### Calculated minimum direct gaps of crystals that contain oxygen

For this exercise I calculated the minimum direct gaps of 7 crystals that contain oxygen with r2SCAN, running VASP 6.6.1, and collected the results in the table below. I did not calculate the mean atomic mass. It comes directly from the chemical formula.

\begin{tabular}{lrrr}
\hline
crystal & structure & mean atomic mass (u) & minimum direct gap (eV) \\
\hline
SnPbO3 & P4mm & 75 & 2.98 \\
Ba3SrMo4O16 & P1 & 47 & 4.40 \\
LuAl2InO6 & P4/mmm & 44 & 0.34 \\
MgCdGe2O4 & P4mm & 43 & 1.35 \\
Zr3GeO8 & I4/mmm & 40 & 0.27 \\
NaNbO3 & R3m & 33 & 3.86 \\
Si3CO8 & P3 & 19 & 6.43 \\
\hline
\end{tabular}

The mean atomic mass and minimum direct gap columns show no clear relation to each other. No crystal in the table has a minimum direct gap above that of Si3CO8 (6.43 eV) or below that of Zr3GeO8 (0.27 eV). Whether all of these crystals can be made is not something these calculations show. Some of them exist only on paper.